**Comparing density, band gap and volume per atom across crystals that contain zinc**

We calculated the density, band gap and volume per atom of 8 crystals that contain zinc with optPBE-vdW. The calculations were run in VASP. The results are in the table. The column with the mean atomic mass needs no calculation. The formula is enough to find it.

```
crystal,structure,density (g/cm³),mean atomic mass (u),band gap (eV),volume per atom (Å³)
CsZn4AsN2,P4/mmm,5.6,62.2,0.00,18.31
ZnCu2GeTe4,I-4,5.6,96.9,0.00,28.61
ZnInSbTe,R3m,5.3,107.4,0.00,33.70
ZnCd5Se6,C2,5.9,91.8,0.00,25.90
Zn2SiSnAs4,I-4,4.9,72.2,0.17,24.61
ZnSe,P6_222,5.5,72.2,0.43,21.72
Zn2AlAgSe4,I-42m,4.9,72.7,0.94,24.75
ZnBeTe2,P3m1,5.2,82.4,1.73,26.44
```

There is a trend in the table. Crystals with a larger band gap tend to have a lower density. Compare ZnBeTe2 with Zn2SiSnAs4. The band gap is larger for ZnBeTe2 (1.73 eV) than for Zn2SiSnAs4 (0.17 eV). But the density of ZnBeTe2 (5.2 g/cm³) is higher than that of Zn2SiSnAs4 (4.9 g/cm³).